Films that contain copper: mean nearest-neighbour distance and surface energy

The calculations used PET-OMat-S+D3(BJ) in UPET 0.3.1 and cover 7 films that contain copper. For each, the table gives the mean nearest-neighbour distance and surface energy.

```
crystal,crystal structure,film,mean nearest-neighbour distance (Å),surface energy (J/m²)
CuAuI2(11-20),P3m1,4.4 Å,2.55,0.2
InCuSe2(110),I-42d,8.3 Å,2.42,0.6
CuCl(110),zinc blende,7.5 Å,2.22,0.2
In2CuAuO4(010),C2/m,5.0 Å,1.97,1.1
InCuO2(10-10),R-3m,4.8 Å,1.88,1.6
Cu2O(111),Pn-3m,12.2 Å,1.84,1.2
AlGaCu2O4(11-20),P-3m1,4.4 Å,1.83,1.5
```

A mean surface energy of 1.4 J/m² is found for the 4 crystals that contain oxygen, while the other crystals average 0.3 J/m². On the whole, the mean nearest-neighbour distance and the surface energy move in opposite directions, with a larger mean nearest-neighbour distance mostly matching a lower surface energy. InCuSe2(110) and CuCl(110) run against this tendency. InCuSe2(110) has the larger mean nearest-neighbour distance of the two (2.42 Å against 2.22 Å), yet its surface energy is higher (0.6 J/m² against 0.2 J/m²).